### Calculated ionisation energy, band gap and electron affinity of films that contain arsenic

The table lists the ionisation energy, band gap and electron affinity of 7 films that contain arsenic, calculated with vdW-DF-C09 in SIESTA 5.4.2. The structures had been relaxed beforehand with a different method, PBE.

```
crystal           crystal structure                     film  ionisation energy (eV)  band gap (eV)  electron affinity (eV)
Al2AsP(11-20)                  P3m1                    7.9 Å                    5.60          1.822                   3.775
Al3AsP2(100)                  I-4m2                    5.9 Å                    5.42          0.327                   5.093
B7As2P5(110)                      –  11 Å, As at the surface                    5.34          0.412                   4.923
AlAs(110)               zinc blende                    6.1 Å                    5.29          0.312                   4.975
Al2Ga3As5(11-20)                R3m                    8.1 Å                    5.11          1.147                   3.967
AlGa2As3(100)                  Imm2                   10.2 Å                    5.04          0.881                   4.163
AlInSbAs(11-20)                P3m1                   10.9 Å                    4.95          0.825                   4.121
```

Crystals with a larger electron affinity mostly have a smaller band gap. Al3AsP2(100) breaks this tendency: its electron affinity is larger than that of AlAs(110) (5.093 eV against 4.975 eV), yet its band gap is larger (0.327 eV against 0.312 eV). Of these, Al2AsP(11-20) has the largest band gap (1.822 eV) and AlAs(110) the smallest band gap (0.312 eV).